### Effective hole mass, effective electron mass and minimum direct gap of crystals of space group Imm2

The table below lists the effective hole mass, effective electron mass and minimum direct gap of 12 crystals of space group Imm2, which we calculate with LAK in VASP. We relax the crystal structures with r2SCAN before these calculations. The mean atomic mass needs no calculation, since the formula fixes it.

| crystal | hole mass (mₑ) | electron mass (mₑ) | mean atomic mass (u) | minimum direct gap (eV) |
|---|---|---|---|---|
| In5As4P | 0.132 | 0.05 | 90.5 | 0.713 |
| In3As2P | 0.152 | 0.06 | 87.5 | 0.851 |
| B5Sb3As2 | 0.230 | 0.31 | 56.9 | 1.202 |
| Al3Ga2As4P | 0.259 | 0.24 | 55.1 | 2.032 |
| GaIn4P5 | 0.264 | 0.12 | 68.4 | 1.684 |
| AlGaIn3P5 | 0.280 | 0.19 | 59.6 | 2.058 |
| Zn7SeS6 | 0.506 | 0.21 | 52.1 | 2.870 |
| Ba3In2Se3O3 | 0.678 | 0.43 | 84.2 | 0.953 |
| Mg7SeS6 | 0.913 | 0.29 | 31.5 | 4.035 |
| Ba3In2S3O3 | 1.129 | 0.43 | 71.4 | 1.537 |
| MgSc2PbO6 | 1.264 | 0.47 | 41.7 | 0.994 |
| MgSc2SnO6 | 1.334 | 0.44 | 32.9 | 2.319 |

The table places MgSc2SnO6 at one end of the effective hole mass range, with 1.334 mₑ, and In5As4P at the other, with 0.132 mₑ. In most cases, a larger effective hole mass goes together with a larger effective electron mass. The tendency does not hold for AlGaIn3P5 and B5Sb3As2. With 0.280 mₑ against 0.230 mₑ, AlGaIn3P5 has the larger effective hole mass, yet its effective electron mass (0.19 mₑ) is smaller than that of B5Sb3As2 (0.31 mₑ). For the 3 crystals that contain magnesium, the mean effective hole mass is 1.170 mₑ. For all others it is 0.403 mₑ. Calculations of this kind do not show whether all of these crystals can be made, and some of them exist only on paper.